For 9 films that contain oxygen the calculated electron affinity, band gap and surface energy are given below. The calculations used PBEsol and were run in VASP 6.6.1.

```
crystal,crystal structure,film,electron affinity (eV),band gap (eV),surface energy (J/m²)
Cu3AuO2(0001),R-3m,5.8 Å,5.165,0.43,0.49
SiGeSn2O8(010),Cmm2,9.6 Å,6.413,0.75,1.12
TiGeO4(100),Cmmm,9.6 Å,6.414,1.08,0.77
AlInO3(11-20),R3m,8.1 Å,4.973,1.59,1.39
Mg2ZnO3(001),C2/m,5.7 Å,3.806,2.00,1.41
Y2SO2(11-20),P-3m1,7.5 Å,2.006,2.57,1.27
TaPO5(100),P4/nmm,16.2 Å,5.043,2.62,1.37
ScNbO4(001),P2/c,7.6 Å,3.757,2.76,1.39
SiGeO4(010),Pc,14.2 Å,5.136,2.92,1.52
```

Crystals with a larger band gap tend to have a higher surface energy as well, though not in every case. The tendency does not hold for Y2SO2(11-20) and AlInO3(11-20). Although Y2SO2(11-20) has the larger band gap, 2.57 eV compared with 1.59 eV, its surface energy of 1.27 J/m² is lower than the 1.39 J/m² of AlInO3(11-20). The surface energy is highest for SiGeO4(010), with 1.52 J/m², and lowest for Cu3AuO2(0001), with 0.49 J/m².